## Data set on crystals that contain cadmium: minimum direct gaps

In the table, 8 crystals that contain cadmium are listed together with their minimum direct gaps, obtained from HSE06 calculations performed in the unnamed plane-wave code. These calculations start from structures relaxed with a different method, r2SCAN. The mean atomic mass listed for each crystal is fixed by its formula rather than computed.

```
crystal      structure  minimum direct gap (eV)  mean atomic mass (u)
CdCuAgSnSe4        I-4                      0.6                  89.8
Cd5Hg2Te6Se       Imm2                      0.9                 129.1
Cd2TeS             R3m                      0.9                  96.1
ZnCdGe2P4          I-4                      1.9                  55.9
Zn5Cd2Te7          R3m                      1.8                 103.2
ZnCdSe2           P3m1                      1.7                  83.9
Zn5Cd2S7           R3m                      2.6                  55.4
Zn5Cd2Se7          R3m                      1.8                  78.9
```

An inverse relation between minimum direct gap and mean atomic mass is observed: a larger minimum direct gap mostly goes with a lower mean atomic mass. This does not hold for Zn5Cd2Te7 compared with CdCuAgSnSe4. With a larger minimum direct gap, 1.8 eV versus 0.6 eV, Zn5Cd2Te7 nonetheless has a higher mean atomic mass, 103.2 u versus 89.8 u. The smallest minimum direct gap was calculated for CdCuAgSnSe4, 0.6 eV, whereas Zn5Cd2S7 reaches the largest minimum direct gap in the set, 2.6 eV. The mean minimum direct gap is 2.0 eV among the 5 crystals that contain zinc and 0.8 eV among those that do not.